## Mean nearest-neighbour distance and density of crystals that contain nickel

This table brings together 15 crystals that contain nickel and reports their mean nearest-neighbour distance and density, which we compute with MACE-MPA-0 in MACE. The mean atomic mass in the table follows from the formula and not from the calculations.

| crystal | mean atomic mass (u) | mean nearest-neighbour distance (Å) | density (g/cm³) |
|---|---|---|---|
| Ni3Pt (Cmmm) | 92.8 | 2.58 | 12.52 |
| NiCu5 (R-3m) | 62.7 | 2.39 | 7.27 |
| Ni5Pt (C2/m) | 81.4 | 2.53 | 11.44 |
| Ni4PtSi5 (P4/mmm) | 57.0 | 2.47 | 8.00 |
| ScV2Ni2N5 (Cmmm) | 33.4 | 1.79 | 3.93 |
| NiPdAs (P-62m) | 80.0 | 2.52 | 9.29 |
| Al2Ni (P-62m) | 37.6 | 2.49 | 4.68 |
| Ni3Sn2 (Pnma) | 82.7 | 2.55 | 8.95 |
| CoNi2Si6 (I4/mmm) | 38.3 | 2.33 | 4.80 |
| ScNi4Pt (Cmmm) | 79.1 | 2.47 | 9.49 |
| Al4Co2NiIr (Pmmm) | 59.6 | 2.49 | 8.06 |
| NiPt3Si2Ge2 (Pm) | 105.7 | 2.43 | 11.51 |
| Ni3O4 (Fd-3m) | 34.3 | 1.94 | 5.74 |
| Fe2CoNi2Pt3 (Pmm2) | 109.2 | 2.62 | 13.70 |
| Co5NiPd (Cm) | 65.7 | 2.48 | 9.33 |

Crystals with a higher mean atomic mass tend to have a larger mean nearest-neighbour distance as well. NiPt3Si2Ge2 and Al2Ni run against this trend: NiPt3Si2Ge2 has the higher mean atomic mass (105.7 u against 37.6 u), yet its mean nearest-neighbour distance is smaller, 2.43 Å against 2.49 Å.

We also find the reverse behaviour for ScNi4Pt and Al4Co2NiIr: the mean atomic mass of ScNi4Pt (79.1 u) is higher than that of Al4Co2NiIr (59.6 u), but the mean nearest-neighbour distance of ScNi4Pt (2.47 Å) is smaller than that of Al4Co2NiIr (2.49 Å). At the top of the range in mean nearest-neighbour distance stands Fe2CoNi2Pt3 with 2.62 Å. At the bottom stands ScV2Ni2N5 with 1.79 Å.